## Tellurium vacancies: outward shift of the neighbours and density of states near the Fermi level

Below are the outward shift of the neighbours and density of states near the Fermi level of 10 tellurium vacancies. All values were calculated with PBE+D3(BJ) using VASP 6.6.1.

| crystal | crystal structure | defect | mean outward shift of neighbours (Å) | DOS within 0.4 eV of the Fermi level (states/eV per atom) |
|---|---|---|---|---|
| ZrTe2 | CdI2 type | Te vacancy, cell of 26 atoms | 0.26 | 0.43 |
| W3MoTe8 | Pm | Te vacancy (site 3 of 8), cell of 23 atoms | -0.06 | 0.40 |
| TaWTeSe3 | P3m1 | Te vacancy, cell of 23 atoms | -0.17 | 0.37 |
| Hf4Te3Se3S2 | P3m1 | Te vacancy (site 3 of 3), cell of 35 atoms | 0.31 | 0.31 |
| Sn2TeSeS2 | P3m1 | Te vacancy, cell of 23 atoms | -0.10 | 0.31 |
| Sn2TeSe2S | P3m1 | Te vacancy, cell of 23 atoms | -0.02 | 0.31 |
| ReMoTeS3 | P3m1 | Te vacancy, cell of 23 atoms | -0.08 | 0.28 |
| NbWTe2Se2 | P3m1 | Te vacancy (next to 3 Nb), cell of 23 atoms | 0.16 | 0.26 |
| ZrHf2TeS5 | P3m1 | Te vacancy, cell of 35 atoms | -0.02 | 0.26 |
| Mo4Te3SeS4 | P3m1 | Te vacancy (site 1 of 3), cell of 35 atoms | -0.02 | 0.12 |

Of all entries, the Te vacancy in Hf4Te3Se3S2 has the largest outward shift of the neighbours, at 0.31 Å, and the Te vacancy in TaWTeSe3 the smallest, at -0.17 Å. In these data, outward shift of the neighbours and density of states near the Fermi level do not appear to be related in any clear way.